The table lists the defect formation energy, gap between filled and empty levels and maximum shift of a host atom of 16 oxygen interstitials, as calculated at the PBEsol level with the unnamed plane-wave code.

| crystal | crystal structure | defect | defect formation energy (eV) | gap between filled and empty levels (eV) | max. shift of a host atom (Å) |
|---|---|---|---|---|---|
| Eu3Sb5O12 | I-43m | O interstitial, cell of 41 atoms | -0.70 | 0.0 | 0.170 |
| HfSiC2 | Cmc2_1 | O interstitial, +1.5% biaxial strain in the (10-10) plane, cell of 33 atoms | -2.09 | 0.9 | 0.392 |
| AlP | wurtzite | O interstitial, cell of 49 atoms | -1.83 | 1.6 | 0.430 |
| Be4CdSe2S3 | R3m | O interstitial, cell of 41 atoms | -0.34 | 1.8 | 0.432 |
| Al5GaP6 | Cm | O interstitial, cell of 49 atoms | -1.86 | 1.5 | 0.471 |
| SrZnSbF | P4/nmm | O interstitial, cell of 33 atoms | -1.99 | 0.6 | 0.474 |
| SiGe3N4O2 | P1 | O interstitial, cell of 31 atoms | 0.80 | 3.1 | 0.524 |
| Zn5Cd2Se2S5 | R3m | O interstitial, cell of 43 atoms | 0.27 | 1.2 | 0.541 |
| Zn3Te2Se | P3m1 | O interstitial, cell of 37 atoms | -0.36 | 0.7 | 0.559 |
| Al2Ga2GeO8 | C2/m | O interstitial, cell of 40 atoms | 2.41 | 2.8 | 0.583 |
| ScGa5N6 | R3 | O interstitial, cell of 25 atoms | 0.55 | 1.9 | 0.597 |
| BaTiO3 | P4mm | O interstitial, cell of 31 atoms | 1.65 | 1.8 | 0.734 |
| ScTaPb2O6 | Amm2 | O interstitial, cell of 31 atoms | 0.73 | 2.6 | 0.743 |
| SiO2 | P3_121 | O interstitial, cell of 28 atoms | 2.01 | 4.8 | 0.856 |
| RbAsF6 | R-3 | O interstitial, cell of 25 atoms | 2.27 | 3.7 | 0.908 |
| ThNa2F6 | P-62m | O interstitial, cell of 28 atoms | 2.42 | 3.5 | 0.957 |

Of all entries, the O interstitial in ThNa2F6 has the largest maximum shift of a host atom and the O interstitial in Eu3Sb5O12 the smallest, with 0.957 Å and 0.170 Å respectively. A tendency is observed for the maximum shift of a host atom to be larger where the defect formation energy is higher. The O interstitial in Eu3Sb5O12 goes against this: its defect formation energy is higher than that of the O interstitial in SrZnSbF (-0.70 eV against -1.99 eV), yet its maximum shift of a host atom is smaller (0.170 Å against 0.474 Å). For the O interstitial in Al2Ga2GeO8 and the O interstitial in ThNa2F6, the defect formation energy is nearly identical (2.41 eV and 2.42 eV), but the maximum shift of a host atom differs markedly (0.583 Å and 0.957 Å). For the 3 entries that contain fluorine, the maximum shift of a host atom averages 0.780 Å. The remaining entries average 0.541 Å.